Using PW91 in SIESTA, we calculated the lattice parameter a, lattice parameter b and formation energy of 9 crystals of space group Imm2 that contain nitrogen, and the results are listed below. The mean atomic mass is not a calculated result. It follows directly from the formula.

| crystal | a (Å) | mean atomic mass (u) | b (Å) | formation energy (eV/atom) |
|---|---|---|---|---|
| TaVN2 | 2.881 | 64.98 | 5.56 | -1.40 |
| TaCrN2 | 2.897 | 65.24 | 5.51 | -1.03 |
| TiTaN2 | 2.934 | 64.21 | 5.60 | -1.54 |
| Hf2TiCN2 | 3.183 | 74.15 | 4.52 | -1.69 |
| Hf2MoCN2 | 3.191 | 82.16 | 4.52 | -1.26 |
| ZrHf2CN2 | 3.258 | 81.37 | 4.60 | -1.72 |
| Al7As2P3N2 | 3.750 | 32.83 | 3.75 | -0.67 |
| Ga7As2P3N2 | 3.786 | 54.20 | 3.79 | -0.28 |
| In7As2P3N2 | 4.105 | 76.75 | 4.11 | -0.08 |

In most cases, the crystals with a larger lattice parameter a show a smaller lattice parameter b. Counterexample: In7As2P3N2, lattice parameter a 4.105 Å, lattice parameter b 4.11 Å, against Al7As2P3N2, lattice parameter a 3.750 Å, lattice parameter b 3.75 Å. The lattice parameter a is larger for In7As2P3N2, the lattice parameter b larger.

Of all entries, In7As2P3N2 has the largest lattice parameter a at 4.105 Å, and TaVN2 has the smallest lattice parameter a at 2.881 Å. A mean lattice parameter a of 3.880 Å applies to the 3 crystals that contain phosphorus, against 3.057 Å for all other entries.